Calculated distance to the site's neighbours and change in volume per atom of cadmium-doped crystals

Calculated values of distance to the site's neighbours and change in volume per atom are given below for 11 cadmium-doped crystals. All were obtained with PBE using VASP.

| crystal | crystal structure | defect | mean distance to neighbours (Å) | change in volume (%) |
|---|---|---|---|---|
| B6Sb5N | P31m | Cd-doped, cell of 36 atoms | 2.123 | 4.1 |
| GaAlN2 | P3m1 | Cd-doped, cell of 32 atoms | 2.180 | 2.9 |
| AlGaIn2N4 | Pm | Cd-doped, cell of 32 atoms | 2.289 | 2.5 |
| LiNbO3 | R3c | Cd-doped, cell of 40 atoms | 2.354 | 2.8 |
| KZrCuS3 | Cmcm | Cd-doped, cell of 36 atoms | 2.479 | 2.0 |
| GaIn5As4P2 | Pm | Cd-doped, cell of 24 atoms | 2.629 | -0.5 |
| Al2GaInSb2As2 | Pm | Cd-doped, +1.2% biaxial strain in the (001) plane, cell of 32 atoms | 2.742 | 0.7 |
| In3Sb2P | P3m1 | Cd-doped, cell of 24 atoms | 2.746 | -0.7 |
| InSb | zinc blende | Cd-doped, cell of 32 atoms | 2.837 | -0.4 |
| AuPd | P4/nmm | Cd-doped, cell of 32 atoms | 2.866 | 0.8 |
| Na6BrCl5 | Cmmm | Cd-doped, cell of 24 atoms | 2.992 | 2.3 |

Crystals with a larger change in volume per atom tend to have a smaller distance to the site's neighbours. This tendency is not followed by Cd-doped Na6BrCl5 and Cd-doped GaIn5As4P2. Although Cd-doped Na6BrCl5 has the larger change in volume per atom (2.3 % against -0.5 %), its distance to the site's neighbours is larger (2.992 Å against 2.629 Å). Of all entries, the distance to the site's neighbours is largest for Cd-doped Na6BrCl5 (2.992 Å) and smallest for Cd-doped B6Sb5N (2.123 Å). For the 3 crystals that contain nitrogen, the distance to the site's neighbours averages 2.197 Å, whereas the remaining crystals average 2.706 Å.